Calculations with PBE in VASP 6.6.1 were carried out for 9 crystals of space group C2/m, and the resulting density and mean nearest-neighbour distance are tabulated below. Calculations of this kind do not establish that every crystal listed can be synthesised, and some are known only as hypothetical structures.

| crystal | density (g/cm³) | mean nearest-neighbour distance (Å) |
|---|---|---|
| Ta2NbWO8 | 9.0 | 2.02 |
| NiSnBi2O8 | 7.3 | 1.94 |
| W2SiGeO8 | 8.2 | 1.86 |
| MnNiPd2O4 | 7.2 | 1.96 |
| Nb6C5 | 7.6 | 2.15 |
| In3Ag5O4 | 6.4 | 2.14 |
| In3Au5Se4 | 8.4 | 2.61 |
| Si3GeC | 3.4 | 2.06 |
| LaYN2 | 6.3 | 2.48 |

For these crystals, the mean nearest-neighbour distance shows no clear dependence on the density.